Calculations with PBE in Quantum ESPRESSO give the mean nearest-neighbour distance, product of resistivity and mean free path and Drude plasma energy of the 6 crystals of two elements listed in the table below.

| crystal | structure | mean nearest-neighbour distance (Å) | resistivity × mean free path (×10⁻¹⁶ Ω m²) | Drude plasma energy (eV) |
|---|---|---|---|---|
| PdIr | P4/mmm | 2.749 | 5.01 | 7.4 |
| AlFe | CsCl type | 2.488 | 6.13 | 5.7 |
| ZrV | CsCl type | 2.896 | 7.57 | 5.3 |
| AlB2 | P6/mmm | 1.954 | 9.01 | 9.0 |
| Al3Co | P-3m1 | 2.541 | 9.19 | 6.0 |
| BaCd | CsCl type | 3.674 | 16.26 | 4.4 |

As a broad tendency, the crystals with the higher Drude plasma energy are those with the smaller mean nearest-neighbour distance, but the tendency admits exceptions. One departure from the rule is found in PdIr, whose Drude plasma energy of 7.4 eV is higher than the 5.7 eV of AlFe, while its mean nearest-neighbour distance of 2.749 Å is larger than the 2.488 Å of AlFe. The largest mean nearest-neighbour distance in the table belongs to BaCd (3.674 Å), the smallest to AlB2 (1.954 Å).